So what we're looking at is surface energy and mean nearest-neighbour distance for 6 films with (100) faces that contain arsenic, all calculated with MACE-MPA-0 in MACE 0.3.16.

```
crystal        crystal structure   film  surface energy (J/m²)  mean nearest-neighbour distance (Å)
GdCuAs2(100)              P4/nmm  5.9 Å                   1.04                               2.6109
WAs2(100)                   C2/m  7.9 Å                   1.26                               2.5821
NbSiAs(100)               P4/nmm  7.0 Å                   1.86                               2.5756
LaPd2As2(100)             I4/mmm  4.3 Å                   0.91                               2.5618
In3AsP2(100)               I-4m2  8.5 Å                   0.52                               2.5594
InPt2As(100)              Pmn2_1  7.4 Å                   0.90                               2.5356
```

Among these crystals, NbSiAs(100) has the highest surface energy, 1.86 J/m², while In3AsP2(100) has the lowest, 0.52 J/m². There's a tendency here. Where the surface energy is higher, the mean nearest-neighbour distance is usually larger as well. If you compare NbSiAs(100) with GdCuAs2(100), it goes against the trend. NbSiAs(100) has the higher surface energy (1.86 J/m² against 1.04 J/m²), and still its mean nearest-neighbour distance (2.5756 Å) is smaller than that of GdCuAs2(100) (2.6109 Å).